The table below lists effective electron mass and band gap for 6 crystals that contain oxygen. All values were calculated with GLLB-SC in GPAW. The crystal structures had been relaxed beforehand with r2SCAN, a different method from the one used here. Keep in mind that these calculations say nothing about whether each crystal can actually be made. A few are known only on paper.

```
crystal     structure  electron mass (mₑ)  band gap (eV)
HfO2         P4_2/nmc                1.01          7.840
NaCO2          P2_1/c                3.27          5.676
Cs2SrV4O12     P4/mmm                3.18          4.356
HfTiO4         P4/mmm                2.20          3.085
Ba2ScNbO6      P4/mmm                0.59          2.229
BaTiSO2        P4/mmm                0.53          1.511
```

Crystals with a larger band gap mostly have a larger effective electron mass as well. It is a tendency, not a strict rule. Compare HfO2 with Cs2SrV4O12. HfO2 has the larger band gap of the two, 7.840 eV against 4.356 eV. Its effective electron mass is still smaller, 1.01 mₑ against 3.18 mₑ. For effective electron mass, NaCO2 is at the top with 3.27 mₑ. BaTiSO2 is at the bottom with 0.53 mₑ.